# Crystals that contain vanadium compared by volume per atom, band gap on the k-point mesh and net spin moment per atom

We calculated the volume per atom, band gap on the k-point mesh and net spin moment per atom of 9 crystals that contain vanadium with PBE+U, running the calculations in VASP. The table gathers the results. A gap below 0.1 eV counts as zero.

```
crystal,structure,volume per atom (Å³),gap on the k-point mesh (eV),net moment per atom (μB)
V7FeAg4O16,Pm,11.1,0.66,0.54
CaV3Rh4O12,Im-3,11.0,0.00,0.30
BaVF7,P2_1/m,14.4,2.47,0.00
NbV3Cu2O8,R-3m,11.6,0.60,0.00
Li4VMnO6,C2/c,8.8,1.37,0.33
NaLaVO4,P4/nmm,13.3,1.80,0.00
V2NiAg2F14,C2/m,13.6,0.16,0.21
Ba2SrV3O9,P1,13.1,0.88,0.20
CsRbVF7,Pmmn,19.6,2.44,0.00
```

Sort the rows by volume per atom and the net spin moment per atom mostly drops as you go, so a larger volume per atom usually means a smaller net spin moment per atom. V2NiAg2F14 and NbV3Cu2O8 run against this tendency. V2NiAg2F14 has the larger volume per atom of the two (13.6 Å³ and 11.6 Å³), while its net spin moment per atom is larger (0.21 μB and 0.00 μB). Even with nearly equal volume per atom, at 11.1 Å³ for V7FeAg4O16 and 11.0 Å³ for CaV3Rh4O12, the two crystals differ clearly in net spin moment per atom, which is 0.54 μB and 0.30 μB.